### A computational survey of mean nearest-neighbour distance and interlayer binding energy in sheets that contain selenium

The table lists the mean nearest-neighbour distance and interlayer binding energy of 12 sheets that contain selenium, calculated at the SevenNet-l3i5+D3(BJ) level with SevenNet 0.13.0.

```
crystal,form,mean nearest-neighbour distance (Å),binding energy of the two layers (J/m²)
Sb2Te2Se,"parallel, Te over Te",2.9526,0.443
MoTeSe,"turned 180°, Se over Mo",2.6018,0.564
In2TeSe,"parallel, Se over a hollow",2.7616,0.253
BiSbSe3,"parallel, Se over a deeper Se",2.8649,0.397
Bi2TeSe2,"turned 180°, Se over Se",2.9442,0.214
BiSbTe2Se,"parallel, Te over Sb",3.0101,0.348
Ga2SeS,"parallel, Se over S",2.4117,0.212
MoSeS,"turned 180°, S over a hollow",2.4502,0.535
Bi2Se3,"turned 180°, Se over Se",2.9009,0.203
MoSe2,"turned 180°, Se over Mo",2.5323,0.523
Sb2TeSe2,"turned 180°, Se over Sb",2.9052,0.404
HfSe2,"turned 180°, Se over a deeper Se",2.6708,0.384
```

The mean nearest-neighbour distance and the interlayer binding energy do not appear to be correlated in any systematic way for these crystals. With mean nearest-neighbour distance values of 2.9009 Å and 2.9052 Å, Bi2Se3 and Sb2TeSe2 are nearly matched, yet their interlayer binding energy is 0.203 J/m² and 0.404 J/m², respectively. The mean interlayer binding energy is 0.541 J/m² for the 3 crystals that contain molybdenum and 0.318 J/m² for all others. The interlayer binding energy ranges from 0.203 J/m² for Bi2Se3 to 0.564 J/m² for MoTeSe.